For 10 films with (100) faces, electron affinity, mean nearest-neighbour distance and band gap were calculated with r2SCAN+rVV10 using the unnamed plane-wave code. The results are given below.

| crystal | crystal structure | film | electron affinity (eV) | mean nearest-neighbour distance (Å) | band gap (eV) |
|---|---|---|---|---|---|
| Ca4P2O(100) | I4/mmm | 11.3 Å | 2.66 | 2.5044 | 0.342 |
| Sr2Ca2BiSbO(100) | I4mm | 4.8 Å | 2.43 | 2.6980 | 0.682 |
| Pb7SeS6(100) | C2/m | 8.6 Å | 3.92 | 2.7244 | 0.882 |
| Ga3As2P(100) | I-4m2 | 8.0 Å | 4.03 | 2.3810 | 1.270 |
| LaZnPO(100) | P4/nmm | 12.0 Å | 2.62 | 2.3478 | 1.387 |
| Al4GaP5(100) | Imm2 | 7.8 Å | 4.23 | 2.3278 | 1.721 |
| Bi2SO2(100) | Pnnm | 3.8 Å | 3.14 | 2.2402 | 2.004 |
| KLaTi2O6(100) | I-42m | 10.9 Å | 3.70 | 1.9926 | 2.803 |
| BiVO4(100) | P4/nbm | 5.6 Å | 5.01 | 1.7988 | 2.824 |
| KLaTiO4(100) | P4/nmm | 7.6 Å | 1.41 | 2.0891 | 3.390 |

Band gap ranges from 0.342 eV for Ca4P2O(100) to 3.390 eV for KLaTiO4(100). In general, where the mean nearest-neighbour distance is larger, the band gap is smaller. The tendency does not hold for Pb7SeS6(100) compared with Ca4P2O(100). Although the mean nearest-neighbour distance of Pb7SeS6(100) is larger (2.7244 Å against 2.5044 Å), its band gap, 0.882 eV, is larger than the 0.342 eV of Ca4P2O(100).